## Mean nearest-neighbour distance and density for a set of crystals of space group Pmm2 that contain phosphorus

This table covers 12 crystals of space group Pmm2 that contain phosphorus. The columns give mean nearest-neighbour distance and density, calculated with PET-OMAD-S using UPET 0.3.1. No calculation was needed for the mean atomic mass. The formula gives it.

| crystal | mean atomic mass (u) | mean nearest-neighbour distance (Å) | density (g/cm³) |
|---|---|---|---|
| SrCaPI | 71.39 | 2.8584 | 2.872 |
| Mg2CdAsP | 53.38 | 2.6439 | 4.357 |
| In2AsP | 83.88 | 2.5807 | 5.200 |
| AlIn3As2P2 | 72.90 | 2.4908 | 4.774 |
| Al4BiSbP2 | 62.58 | 2.4796 | 4.167 |
| NbReP2 | 85.27 | 2.4532 | 9.768 |
| AlGa3SbP3 | 56.35 | 2.4030 | 4.237 |
| Al2GaInP4 | 45.30 | 2.3823 | 3.502 |
| Al3Ga3P5N | 38.25 | 2.2761 | 3.420 |
| B4BiAsP2 | 48.64 | 2.0324 | 5.846 |
| MgInP2C2 | 37.52 | 1.9543 | 3.679 |
| Ba2GaPO6 | 47.14 | 1.9065 | 5.902 |

The largest mean nearest-neighbour distance belongs to SrCaPI. The smallest belongs to Ba2GaPO6. Sorting by the mean atomic mass roughly sorts the crystals by the mean nearest-neighbour distance as well, in the same direction. The tendency does not hold for NbReP2 and Mg2CdAsP. NbReP2 has a higher mean atomic mass (85.27 u vs. 53.38 u). Its mean nearest-neighbour distance is nonetheless smaller (2.4532 Å vs. 2.6439 Å).